Results on band gaps for crystals that contain lead

This report covers 6 crystals that contain lead. Their band gaps were obtained from HSEsol calculations carried out in the unnamed code and are given in the following table. The geometries were not relaxed in the present calculations. They had been relaxed earlier with rVV10. The column for mean atomic mass requires no calculation, since it is determined by the formula.

```
crystal	band gap (eV)	mean atomic mass (u)
Pb2Sb2O5 (P-3m1)	0.523	82
GePbSe2 (P4mm)	0.469	109
GePbO2 (P4/nmm)	1.919	78
BePbS2 (P-6m2)	1.629	70
TiSnPb2O6 (P4mm)	2.241	68
PbO (Pmn2_1)	2.445	112
```

For these crystals, band gap and mean atomic mass appear to vary independently of each other. Of the crystals in the table, PbO has the largest band gap, at 2.445 eV, and GePbSe2 the smallest, at 0.469 eV.